This table summarises the lattice parameter a, bulk modulus and estimated Vickers hardness of 7 crystals of space group P31m that contain antimony. Each value comes from a PET-OMat-S calculation run in UPET 0.3.1.

| crystal | a (Å) | bulk modulus (GPa) | estimated Vickers hardness (GPa) |
|---|---|---|---|
| AlGa2In3Sb6 | 7.869 | 39.84 | 3 |
| AlGa5Sb6 | 7.604 | 44.33 | 4 |
| Ga6Sb3As2P | 7.271 | 51.12 | 5 |
| Al2In3BSb3P3 | 7.258 | 58.24 | 5 |
| Ga6Sb3AsP2 | 7.219 | 53.53 | 5 |
| Al3GaB2Sb6 | 7.205 | 56.04 | 5 |
| AlIn3B2Sb3P3 | 7.038 | 62.93 | 3 |

At 7.869 Å, the lattice parameter a of AlGa2In3Sb6 is the largest in the set. At the other end, AlIn3B2Sb3P3 has a lattice parameter a of 7.038 Å. Sorting the table by lattice parameter a shows the bulk modulus generally decreasing, with some exceptions. For Al2In3BSb3P3 and Ga6Sb3AsP2 the pattern is reversed: Al2In3BSb3P3 has the larger lattice parameter a (7.258 Å vs 7.219 Å) but the higher bulk modulus (58.24 GPa vs 53.53 GPa). The mean lattice parameter a is 7.197 Å among the 4 crystals that contain phosphorus and 7.559 Å among the rest.

Whether each of these crystals can be made is not something this type of calculation can establish, and some exist only on paper.